## Table of crystals that contain niobium with computed mean nearest-neighbour distance and density

We computed mean nearest-neighbour distance and density with SCAN in VASP 6.6.1 for 12 crystals that contain niobium, and the table gives the results. The formula alone gives the mean atomic mass, so that column does not depend on the calculations.

```
crystal	structure	mean nearest-neighbour distance (Å)	density (g/cm³)	mean atomic mass (u)
NaNbN2	R-3m	2.21	4.989	36.0
Li2TaNbO6	R3	1.95	5.710	38.4
NbAl5Co4	P4/mmm	2.48	6.324	46.4
AgNbO3	P4mm	2.08	6.446	49.8
NbC	NiAs type	2.25	7.660	52.5
Nb2AlC	R3m	2.35	6.466	56.2
NbNi6Mo	P2_1/m	2.47	9.638	67.6
TiTaNbCo9	P4mm	2.51	10.352	71.0
NbCu3Se4	P-43m	2.44	5.586	74.9
TaNbCN	P3m1	2.20	11.548	75.0
TaNbN2	Pmm2	2.21	11.663	75.5
HfNbW2C4	Pmm2	2.19	12.759	85.9
```

For the mean nearest-neighbour distance, the extremes are TiTaNbCo9 (2.51 Å) and Li2TaNbO6 (1.95 Å). There is no obvious pattern linking the mean nearest-neighbour distance to the mean atomic mass in these results. With mean nearest-neighbour distances of 2.21 Å and 2.20 Å, NaNbN2 and TaNbCN are almost alike in this respect, yet their mean atomic masses differ clearly (36.0 u and 75.0 u).